# Computed bulk modulus, transverse speed of sound, volume per atom and Young's modulus for selected crystals of space group P2/m

The table below listed the bulk modulus, transverse speed of sound, volume per atom and Young's modulus of 17 crystals of space group P2/m, all calculated with MACE-MPA-0 in MACE 0.3.16.

```
crystal       bulk modulus (GPa)  transverse speed of sound (km/s)  volume per atom (Å³)  Young's modulus (GPa)
TiTaNb2C4                 324.55                             4.800                11.048                    498
HfTiNb2N4                 291.53                             3.618                10.821                    311
Fe3NiPt3Ir                224.75                             2.586                13.910                    262
Zr2HfNbO8                 248.50                             3.595                11.064                    250
Y6ScGaN8                  150.49                             3.853                13.833                    214
IrRu3O8                   237.69                             3.139                10.982                    210
NiPt7                     247.28                             1.780                15.218                    170
Co2RhRu                   223.01                             2.308                13.083                    151
Al2CuPt                   149.73                             2.437                14.281                    145
LiAu2Pt                   114.39                             1.496                16.465                     92
Zn4Te2SeS                  61.19                             2.072                20.788                     70
Y2Sc2AlInSb6               54.92                             2.165                27.523                     69
HfNb3                     143.54                             1.443                19.199                     59
CuAuSnBi                   67.00                             1.331                22.866                     52
NaFe2S4                    41.09                             2.382                18.311                     50
NaV2S4                     35.32                             2.471                19.098                     49
Pb4TeSeSO                  35.66                             1.388                28.307                     40
```

The table showed a tendency for the bulk modulus to be higher in crystals whose Young's modulus was higher. This did not hold for Fe3NiPt3Ir and NiPt7. Although the Young's modulus was higher for Fe3NiPt3Ir (262 GPa) than for NiPt7 (170 GPa), the bulk modulus of Fe3NiPt3Ir (224.75 GPa) was lower than that of NiPt7 (247.28 GPa).

Averaged over the 4 crystals that contain sulfur, the bulk modulus was 43.31 GPa. The remaining crystals averaged 190.57 GPa. Of all entries, TiTaNb2C4 had the highest bulk modulus (324.55 GPa) and NaV2S4 the lowest bulk modulus (35.32 GPa).